I have now computed degree of spin polarisation near the Fermi level, maximum atomic spin moment and Fermi velocity for 9 crystals of two elements with LDA, running PySCF, and the results are collected in the following table. I did not relax the structures in this step. They come from an earlier relaxation with PBEsol.

```
crystal	degree of spin polarisation (%)	max. spin moment of an atom (μB)	mean Fermi velocity (×10⁵ m/s)
HoBi (rock salt)	97.86	3.84	0.276
HoSb (rock salt)	97.90	3.86	0.286
HoAs (rock salt)	98.24	3.85	0.342
DyP (rock salt)	97.24	5.10	0.399
PrN (rock salt)	97.75	2.24	0.498
SmY (NiAs type)	53.50	6.46	0.986
TbSe (rock salt)	79.87	6.35	1.497
FeO (NiAs type)	45.25	3.59	1.765
AlCo (R-3m)	38.70	0.70	3.339
```

As far as these results go, there is no clear link between maximum atomic spin moment and Fermi velocity. Down the group, the maximum atomic spin moment goes up and down rather than in one direction: HoAs 3.85 μB, HoSb 3.86 μB, HoBi 3.84 μB.